# A table of calculated maximum gap near the Fermi level and distance to the site's neighbours for point defects in crystals that contain oxygen

For 13 point defects in crystals that contain oxygen, the maximum gap near the Fermi level and distance to the site's neighbours were computed at the PBEsol level with the unnamed plane-wave code. The values are given in the table.

| crystal | crystal structure | defect | max. gap near the Fermi level (eV) | mean distance to neighbours (Å) |
|---|---|---|---|---|
| ScGa2InO6 | R3 | Ge-doped, cell of 40 atoms | 2.4 | 1.9929 |
| BaNiO2 | Cmcm | 25% Al | 0.6 | 1.8562 |
| GeTe2O6 | P2_1/c | 8.33% F | 1.8 | 2.2222 |
| YTaO4 | P2/c | 3.12% Se | 3.1 | 2.4590 |
| Nb2O5 | C2/c | F-doped, cell of 28 atoms | 2.5 | 2.2296 |
| Ta2O5 | Cmmm | 25% Sn | 2.4 | 2.0522 |
| Na3VO4 | I-42m | Mo-doped, +2.4% biaxial strain in the (001) plane, cell of 32 atoms | 3.3 | 1.8197 |
| Bi2SeO2 | I4/mmm | 12.5% Te | 0.2 | 3.5543 |
| CuScO2 | P6_3/mmc | Se-doped, cell of 32 atoms | 1.7 | 2.2527 |
| Si2CO6 | C2 | 12.5% Sb | 3.7 | 1.9960 |
| Sr6HfO8 | Fm-3m | 6.25% Br | 3.3 | 2.7595 |
| BaSrTi2O6 | R3m | Bi-doped, cell of 40 atoms | 0.8 | 2.1431 |
| SiO2 | P3_221 | Fe-doped, cell of 27 atoms | 2.2 | 1.7555 |

No clear relation between the maximum gap near the Fermi level and the distance to the site's neighbours was found in this table.